**Table of densities of states near the Fermi level: crystals of space group R3m**

Listed below are 8 crystals of space group R3m together with their densities of states near the Fermi level. The values come from AM05 calculations performed in Quantum ESPRESSO 7.5. All calculations start from structures relaxed with PBEsol. Of the quantities listed, the mean atomic mass is the one determined by the formula and not by the calculations.

| crystal | mean atomic mass (u) | DOS within 0.2 eV of the Fermi level (states/eV per atom) |
|---|---|---|
| Ge7Pb3 | 113.0 | 0.153 |
| In2SbAs | 106.6 | 0.033 |
| Ta5AlSiC3 | 99.6 | 0.345 |
| TaNbCN | 75.0 | 0.297 |
| ZrNbPb2O6 | 69.5 | 0.368 |
| Zr2TaNb2N5 | 61.9 | 0.413 |
| ZnCoSi2As2 | 55.1 | 0.461 |
| CoCuSi2As2 | 54.7 | 0.555 |

The densities of states near the Fermi level range from 0.033 states/eV per atom for In2SbAs to 0.555 states/eV per atom for CoCuSi2As2. Taken as a whole, the entries with a higher density of states near the Fermi level show a lower mean atomic mass in most cases. The trend does not hold for Ge7Pb3 and In2SbAs. Although the density of states near the Fermi level of Ge7Pb3 is higher (0.153 states/eV per atom compared with 0.033 states/eV per atom), its mean atomic mass of 113.0 u is higher than the 106.6 u of In2SbAs.